SevenNet 0.13.0 was used with SevenNet-0 to calculate the Young's moduli of the 15 crystals that contain nickel tabulated below. Unlike the other columns, the mean atomic mass comes straight from the composition and involves no calculation of the crystal.

```
crystal       structure  mean atomic mass (u)  Young's modulus (GPa)
V2MnGa2Ni3        Pn-3m                  59.0                     25
ZnNiAg            P-62m                  77.3                     51
Mn2NiCuBiSb       P-4m2                  93.8                     60
Al3CoNiPt          P4mm                  65.6                     76
Ni2O3              R-3c                  33.1                     79
NiPdSi2          P2_1/m                  55.3                    100
FeCoNi2            Pmmm                  58.0                    137
Ni2IrRuSi4           Pm                  65.4                    139
Zr3NiSi4             Pm                  55.6                    142
Ni3Pd              Pmmm                  70.6                    144
NiPdRu2Si4           Pm                  59.9                    145
MnCoNi5Pt          Pmmm                  75.3                    157
MnNi3        Cu3Au type                  57.8                    160
NiAgIr2            P4mm                 137.8                    165
NiCuIr2           P-6m2                 126.7                    171
```

Within this table, mean atomic mass and Young's modulus show no clear relationship.